### Results for crystals of the CsCl type: lattice parameter a and maximum zone-centre phonon frequency without LO shift

Calculated values of lattice parameter a and maximum zone-centre phonon frequency without LO shift follow for 7 crystals of the CsCl type. Method: r2SCAN. Program: VASP. Note on the mass column: it is taken from the formula and was not calculated.

| crystal | mean atomic mass (u) | a (Å) | max. phonon at Γ, no LO shift (cm⁻¹) |
|---|---|---|---|
| ScAl | 36.0 | 3.37 | 294.7 |
| MgSc | 34.6 | 3.60 | 268.0 |
| GaCo | 64.3 | 2.84 | 244.0 |
| ScIr | 118.6 | 3.22 | 213.8 |
| ZrRh | 97.1 | 3.28 | 159.6 |
| ZrCu | 77.4 | 3.25 | 154.9 |
| LaHg | 169.8 | 3.90 | 74.2 |

Sorting by maximum zone-centre phonon frequency without LO shift roughly reverses the order by mean atomic mass. A higher maximum zone-centre phonon frequency without LO shift mostly means a lower mean atomic mass. ScIr and ZrCu do not fit. With 213.8 cm⁻¹ against 154.9 cm⁻¹, ScIr has the higher maximum zone-centre phonon frequency without LO shift. Its mean atomic mass, 118.6 u, is nonetheless higher than that of ZrCu, 77.4 u. The 3 crystals that contain scandium have a mean maximum zone-centre phonon frequency without LO shift of 258.8 cm⁻¹. The others average 158.2 cm⁻¹.